What follows is a table of 9 point defects in crystals that contain platinum with their maximum gap near the Fermi level and defect formation energy, each value calculated with PBE in SIESTA 5.4.2.

```
crystal     crystal structure                                                            defect  max. gap near the Fermi level (eV)  defect formation energy (eV)
Zr3PtS8                  R-3m                                  O interstitial, cell of 25 atoms                                0.21                           2.0
ScPtSb           half-Heusler                               Pt-on-Sc antisite, cell of 24 atoms                                0.24                           4.4
Cs4PtIrF12              P-3m1                                  H interstitial, cell of 37 atoms                                0.43                          -0.1
TiPtGe           half-Heusler                                      Pt vacancy, cell of 23 atoms                                0.61                           3.0
Cs2PtCl6                Fm-3m                                      Pt vacancy, cell of 35 atoms                                0.78                           4.5
CsPt2Se3                 R-3m                        Pt vacancy (6-fold site), cell of 23 atoms                                0.84                           2.4
PtSe2                       –                        Se-on-Pt antisite, sheet, cell of 36 atoms                                0.91                           0.6
TiPtSi           half-Heusler                                 Li interstitial, cell of 25 atoms                                0.92                           0.2
PtSn2Se3S3                  –  S-on-Sn antisite (next to 3 S and 3 Se), sheet, cell of 27 atoms                                1.09                           2.3
```

Sorting the table by maximum gap near the Fermi level does not bring the defect formation energy into any recognisable order. The highest defect formation energy belongs to the Pt vacancy in Cs2PtCl6 and the lowest defect formation energy belongs to the H interstitial in Cs4PtIrF12, with values of 4.5 eV and -0.1 eV. The defect energies are for neutral defects, with atoms exchanged with the pure elements.